Boron-doped crystals: change in volume per atom, distance to the site's neighbours and maximum atomic spin moment

In this section I turn to 9 boron-doped crystals. Their change in volume per atom, distance to the site's neighbours and maximum atomic spin moment, as listed below, come from calculations with PBEsol that I carried out in VASP 6.6.1.

| crystal | crystal structure | defect | change in volume (%) | mean distance to neighbours (Å) | max. spin moment of an atom (μB) |
|---|---|---|---|---|---|
| Ge3N4 | I-43d | B-doped, cell of 28 atoms | -3.715 | 1.5975 | 0.074 |
| Ge2SiN4 | I-42d | B-doped, cell of 28 atoms | -3.801 | 1.6038 | 0.082 |
| AlAgSiO4 | I-4 | B-doped, cell of 35 atoms | -3.693 | 1.4802 | 0.134 |
| SiO2 | P3_121 | B-doped, cell of 27 atoms | -3.727 | 1.4651 | 0.200 |
| SiCO4 | P2_1 | B-doped, cell of 24 atoms | 3.507 | 1.4742 | 0.209 |
| LaCO | C2/m | B-doped, cell of 24 atoms | 0.294 | 1.3739 | 0.313 |
| LiC | Immm | B-doped, cell of 32 atoms | 1.190 | 1.3729 | 0.340 |
| CsCSN | Pnma | B-doped, cell of 32 atoms | -0.078 | 1.3164 | 0.352 |
| MnFeC2O6 | R-3 | B-doped, cell of 40 atoms | -0.226 | 1.3821 | 4.501 |

On the whole, crystals with a larger distance to the site's neighbours have a smaller maximum atomic spin moment, although there are exceptions. A counterexample: B-doped MnFeC2O6 (distance to the site's neighbours 1.3821 Å, maximum atomic spin moment 4.501 μB) and B-doped LiC (distance to the site's neighbours 1.3729 Å, maximum atomic spin moment 0.340 μB). The distance to the site's neighbours of B-doped MnFeC2O6 is larger, yet its maximum atomic spin moment is larger. Similar distances to the site's neighbours do not imply similar maximum atomic spin moments, as B-doped LiC and B-doped MnFeC2O6 show: 1.3729 Å and 1.3821 Å in distance to the site's neighbours, but 0.340 μB and 4.501 μB in maximum atomic spin moment.